# The minimum direct gap, ionisation energy and electron affinity of films that contain arsenic

For 14 films that contain arsenic, the minimum direct gap, ionisation energy and electron affinity come from calculations with PBEsol+D3(BJ) in GPAW. The table collects them. The crystal structures were relaxed beforehand with another method, r2SCAN.

| crystal | crystal structure | film | minimum direct gap (eV) | ionisation energy (eV) | electron affinity (eV) |
|---|---|---|---|---|---|
| AlGa2As2P(010) | Cm | 5.9 Å | 0.72 | 5.3 | 4.97 |
| Ga2AsP(11-20) | R3m | 5.9 Å | 0.53 | 5.2 | 4.88 |
| Ga6As5P(010) | Cm | 6.0 Å | 0.65 | 5.2 | 4.86 |
| Ga2AsN(11-20) | P3m1 | 7.1 Å | 0.66 | 5.0 | 4.39 |
| CdGeAs2(110) | I-42d | 4.2 Å | 0.95 | 5.2 | 4.32 |
| InAs(11-20) | wurtzite | 10.7 Å | 0.79 | 5.0 | 4.25 |
| Al2GaAs2P(11-20) | P3m1 | 7.9 Å | 1.40 | 5.4 | 4.23 |
| Al3As2P(100) | I-4m2 | 8.0 Å | 1.64 | 5.4 | 4.18 |
| In3As2P(100) | I-4m2 | 8.5 Å | 0.91 | 5.0 | 4.08 |
| In2SbAs(11-20) | R3m | 8.9 Å | 0.71 | 4.8 | 4.05 |
| GaAs(110) | zinc blende | 12.1 Å | 1.07 | 4.9 | 3.96 |
| Ga3Sb2As(100) | I-4m2 | 4.2 Å | 0.84 | 4.7 | 3.87 |
| Ga5As3P2(100) | Imm2 | 3.9 Å | 1.73 | 5.4 | 3.69 |
| Ga5As4P(100) | Imm2 | 4.0 Å | 1.73 | 5.3 | 3.52 |

In general, a larger minimum direct gap goes with a smaller electron affinity. CdGeAs2(110) and In2SbAs(11-20) break the tendency. With 0.95 eV, CdGeAs2(110) has a larger minimum direct gap than In2SbAs(11-20), which has 0.71 eV. Yet the electron affinity of CdGeAs2(110), 4.32 eV, is larger than that of In2SbAs(11-20), 4.05 eV.